A table of crystals of space group P2_1 that contain germanium with their bulk modulus, lattice parameter a and Young's modulus

The table below lists the bulk modulus, lattice parameter a and Young's modulus of 10 crystals of space group P2_1 that contain germanium, as calculated with PET-OMAD-S in UPET.

```
crystal    bulk modulus (GPa)  a (Å)  Young's modulus (GPa)
TiPtSiGe                145.4  5.573                    126
Mg2SiGeN4               161.7  5.391                    231
WMoGe2                  205.0  4.951                    275
Re2SiGe                 237.3  4.823                    258
ScVSiGe                 127.1  6.703                    184
Ru2SiGe                 184.8  4.753                    220
Cd2SiGeN4               166.4  5.498                    201
GeSn                     44.2  6.302                     62
RuMoGe2                 190.2  4.917                    244
IrMoGe2                 183.2  4.995                    195
```

The lattice parameter a and the bulk modulus tend to move in opposite directions: where the lattice parameter a is larger, the bulk modulus is mostly lower. One exception is WMoGe2. Its lattice parameter a of 4.951 Å exceeds the 4.753 Å of Ru2SiGe, while its bulk modulus, at 205.0 GPa, is higher than that of Ru2SiGe, at 184.8 GPa. Of the crystals in the table, ScVSiGe has the largest lattice parameter a, at 6.703 Å, and Ru2SiGe the smallest, at 4.753 Å.

Whether each of these crystals can be made is not settled by calculations of this kind. Some of them exist only on paper.